## Films that contain silicon and their calculated surface energy and work function

This entry collects the surface energy and work function of 14 films that contain silicon. The values are results of PBE calculations performed with VASP.

```
crystal,crystal structure,film,surface energy (J/m²),work function (eV)
CoSi2(110),fluorite,5.7 Å,1.669,4.865
HfTiSi4(001),C2/m,21.7 Å,1.480,4.220
Co2Si(100),Pnma,4.9 Å,2.111,4.613
Ti2SiGe3(100),C2,6.5 Å,1.434,4.246
Ti2Ni2SiGe(100),Pmn2_1,7.4 Å,2.333,4.418
CoIrSi2(001),P2_1,9.2 Å,1.492,4.645
Ta2VSi6(001),C222,13.0 Å,2.323,4.048
LaRu2Si2(101),I4/mmm,7.8 Å,1.978,4.532
GeSiC2(11-20),R3m,6.4 Å,1.783,4.718
Fe3Si(111),Cu3Au type,4.1 Å,1.904,4.785
MoSi2(110),I4/mmm,4.6 Å,2.110,4.139
TiVSi4(110),F222,4.1 Å,1.847,3.970
TiTaSi4(110),C2/m,10.3 Å,1.657,3.658
TiNiSi2(100),Pmn2_1,9.5 Å,1.331,4.300
```

The values of the surface energy and those of the work function vary independently of one another, as far as this table shows.